Here you will find 9 point defects in crystals that contain molybdenum, each with its distance to the site's neighbours and change in volume per atom as calculated in VASP 6.6.1 at the PBE+D3(BJ) level.

```
crystal     crystal structure                                                                defect  mean distance to neighbours (Å)  change in volume (%)
TiMoSe2S2               P-6m2                                             N-doped, cell of 24 atoms                           1.9611                 -1.64
WMoP2Cl2                 P3m1                                             O-doped, cell of 24 atoms                           2.0441                 -1.20
NbMoSe4                 P-6m2                                             V-doped, cell of 24 atoms                           2.4933                 -0.60
ReMo3Se8                 Pmm2                                            Ti-doped, cell of 24 atoms                           2.5209                 -1.25
Mo4Se3S5                   Cm                                                                25% Sc                           2.5564                  4.17
TiMoTe2Se2              P-6m2  As-doped, −0.8% biaxial strain in the (0001) plane, cell of 24 atoms                           2.5596                 -0.87
WMo3SeS7                 P3m1                                             I-doped, cell of 48 atoms                           2.7723                  1.18
MoSe2                P6_3/mmc    Bi-doped, −3% biaxial strain in the (0001) plane, cell of 24 atoms                           2.7812                  2.48
W3MoSe8                  Pmm2                                            Bi-doped, cell of 24 atoms                           2.8716                  2.16
```

As a rule, the distance to the site's neighbours and the change in volume per atom go up together here, though not in every case. I-doped WMo3SeS7 and Mo4Se3S5 with 25% Sc go against this: I-doped WMo3SeS7 has a distance to the site's neighbours of 2.7723 Å and Mo4Se3S5 with 25% Sc one of 2.5564 Å, but the change in volume per atom is 1.18 % for I-doped WMo3SeS7 and 4.17 % for Mo4Se3S5 with 25% Sc, so that of I-doped WMo3SeS7 is smaller. Take Ti-doped ReMo3Se8 and Mo4Se3S5 with 25% Sc: their distance to the site's neighbours hardly differs (2.5209 Å versus 2.5564 Å), yet their change in volume per atom is -1.25 % and 4.17 %.